## Computed density of states near the Fermi level, change in volume per atom and distance to the site's neighbours for point defects in crystals that contain aluminium

Below are 14 point defects in crystals that contain aluminium. The columns give their density of states near the Fermi level, change in volume per atom and distance to the site's neighbours. These values come from PBEsol calculations in the unnamed plane-wave code.

| crystal | crystal structure | defect | DOS within 0.4 eV of the Fermi level (states/eV per atom) | change in volume (%) | mean distance to neighbours (Å) |
|---|---|---|---|---|---|
| Al2NiO4 | spinel | Sb-doped, cell of 28 atoms | 0.31 | 4.871 | 2.1003 |
| MnAl12 | Im-3 | Pb-doped, cell of 26 atoms | 0.33 | 3.177 | 2.9066 |
| Al2NiCu | P4/mmm | 25% Ag | 0.25 | 3.127 | 2.7625 |
| Ti2NbAl9 | C2/m | Hf-doped, cell of 36 atoms | 0.34 | 0.977 | 2.8476 |
| Al5Mo | R-3c | Ta-doped, cell of 48 atoms | 0.24 | 0.560 | 2.7950 |
| ThAl2Au2 | P4/nmm | 10% La | 0.46 | 0.300 | 3.3720 |
| Al3Ir | P6_3/mmc | 16.7% Ga | 0.25 | 0.241 | 2.7540 |
| Al12CuRu | Amm2 | Ga-doped, cell of 56 atoms | 0.42 | 0.048 | 2.8409 |
| AlPt2 | Pnma | Zn-doped, cell of 24 atoms | 0.38 | -0.081 | 2.6794 |
| Al2Cu | I4/mcm | 3.12% Li | 0.34 | -0.108 | 2.9138 |
| AlCu3 | P2_1/m | 12.5% Zn | 0.29 | -0.398 | 2.6022 |
| TiAl3 | Cu3Au type | Zn-doped, cell of 32 atoms | 0.54 | -0.431 | 2.7801 |
| TiAl | C2/m | V-doped, cell of 36 atoms | 0.68 | -0.680 | 2.7968 |
| Al5Rh2 | P6_3/mmc | Ni-doped, cell of 28 atoms | 0.20 | -1.347 | 2.4631 |

There is no clear trend of the change in volume per atom with the density of states near the Fermi level in this table. The change in volume per atom ranges from -1.347 % to 4.871 %. The low end is Ni-doped Al5Rh2. The high end is Sb-doped Al2NiO4.